## Calculated density and Fermi velocity of crystals that contain germanium

This table reports calculated density and Fermi velocity for 14 crystals that contain germanium. The calculations were made with r2SCAN in the unnamed plane-wave code.

| crystal | density (g/cm³) | mean Fermi velocity (×10⁵ m/s) |
|---|---|---|
| WMoGe (P3m1) | 12.48 | 3.0 |
| TiRu2Ge (P4/mmm) | 9.59 | 3.6 |
| CuGeAsTe (R3m) | 5.73 | 4.4 |
| VAl2Ge (P4/mmm) | 4.98 | 4.7 |
| IrWGe2 (Heusler) | 14.85 | 5.1 |
| TiGe2 (P6/mmm) | 6.54 | 5.7 |
| TaGe3 (I4/mmm) | 9.70 | 6.0 |
| NbRuGe (P-6m2) | 9.61 | 6.0 |
| MnCoIrGe (F-43m) | 12.10 | 6.3 |
| MoGeO2 (R-3m) | 7.08 | 6.5 |
| PtGe (NiAs type) | 12.98 | 8.4 |
| Cu3Ge (I4/mmm) | 8.84 | 8.9 |
| GePb (NiAs type) | 8.79 | 10.2 |
| GaGe (I-4m2) | 6.41 | 11.9 |

In this table, the Fermi velocity and the density show no clear relation to each other. GaGe has the highest Fermi velocity in the table, at 11.9 ×10⁵ m/s, while WMoGe has the lowest, at 3.0 ×10⁵ m/s.